### Calculated Drude plasma energy and maximum zone-centre phonon frequency without LO shift for crystals of three elements

This data set contains 9 crystals of three elements. For each, the unnamed code with PBEsol provides the calculated Drude plasma energy and maximum zone-centre phonon frequency without LO shift.

| crystal | Drude plasma energy (eV) | max. phonon at Γ, no LO shift (cm⁻¹) |
|---|---|---|
| In2CuIr (P4/mmm) | 4.8 | 200 |
| TiNbCu2 (P-6m2) | 4.6 | 248 |
| Al4CuIr (I422) | 5.7 | 347 |
| GaAlSb2 (C222) | 7.6 | 257 |
| TaNbAl2 (I4/mmm) | 5.5 | 317 |
| CaGe2Sn2 (P-3m1) | 4.2 | 163 |
| MoSiGe (F222) | 2.2 | 362 |
| InAuPd2 (P4/mmm) | 3.9 | 187 |
| Ca3MgO (Pm-3m) | 3.6 | 254 |

- At 7.6 eV, the Drude plasma energy of GaAlSb2 is the highest in the table. MoSiGe sits at the other end with 2.2 eV.
- We see no clear link between the Drude plasma energy and the maximum zone-centre phonon frequency without LO shift across this table.
- The 3 crystals that contain aluminium have a mean Drude plasma energy of 6.3 eV. The others average 3.9 eV.